For 12 crystals that contain silicon, we compute the band gap and mean nearest-neighbour distance with HSE06, using the unnamed plane-wave code, and collect the results in the table below.

| crystal | structure | band gap (eV) | mean nearest-neighbour distance (Å) |
|---|---|---|---|
| TiTaSi4 | F222 | 0.00 | 2.53 |
| TiTaSi4 | P2/c | 0.00 | 2.53 |
| TaSi2 | Fddd | 0.00 | 2.53 |
| ZnSiP2 | I-42d | 2.00 | 2.29 |
| CoPtSiGe | Pmc2_1 | 0.00 | 2.33 |
| CoSi2 | fluorite | 0.00 | 2.29 |
| ThPt2Si2 | Fmmm | 0.00 | 2.59 |
| BaPtSi3 | I4mm | 0.00 | 2.64 |
| SiGe3C4 | Cm | 2.87 | 1.93 |
| TiSiO4 | F-43m | 5.95 | 1.65 |
| TaMoSi2Ge2 | Amm2 | 0.00 | 2.67 |
| SrSiO3 | cubic perovskite | 4.85 | 1.98 |

Of all the crystals here, TaMoSi2Ge2 shows the largest mean nearest-neighbour distance, at 2.67 Å, while TiSiO4 shows the smallest mean nearest-neighbour distance, at 1.65 Å. The band gap and the mean nearest-neighbour distance mostly move in opposite directions: a larger band gap usually comes with a smaller mean nearest-neighbour distance. Compared with SiGe3C4, SrSiO3 goes against the trend. It has a larger band gap, 4.85 eV instead of 2.87 eV, and still its mean nearest-neighbour distance of 1.98 Å is larger than the 1.93 Å of SiGe3C4.